### Results for the net spin moments per atom of crystals of four elements

Using Quantum ESPRESSO 7.5 and BLYP, we determined the net spin moments per atom of 13 crystals of four elements. The table summarizes these results. The crystal structures had been relaxed with PBEsol before these calculations. Values of the mean atomic mass were taken from the formula of each crystal rather than from the calculations.

```
crystal      structure  net moment per atom (μB)  mean atomic mass (u)
Zr2TiMoN4         P3m1                       0.0                 47.79
TaVSe2O2          Cmmm                       0.0                 70.31
NbVSe2O2          Cmmm                       0.0                 55.63
MgCo4NiO8        F-43m                       0.1                 31.91
Nb2VMoO8            Pm                       0.2                 38.39
AlFeBi2Se6          R3                       0.5                 97.46
Ba2TaFeO6        Fm-3m                       0.5                 60.74
AlFeBi2O6           R3                       0.5                 59.68
Mg2Fe3Co3C2       P4mm                       0.5                 41.70
Mn2Al2SiGe        P4mm                       0.6                 44.09
Mn2FeAs6C6       P-31m                       0.7                 45.82
MnWSeS            P3m1                       0.8                 87.45
MgCr4NiO8        F-43m                       0.9                 29.93
```

Averaged over the 3 crystals that contain vanadium, the net spin moment per atom was 0.1 μB. The remaining crystals averaged 0.5 μB. We found no systematic connection between the net spin moment per atom and the mean atomic mass here.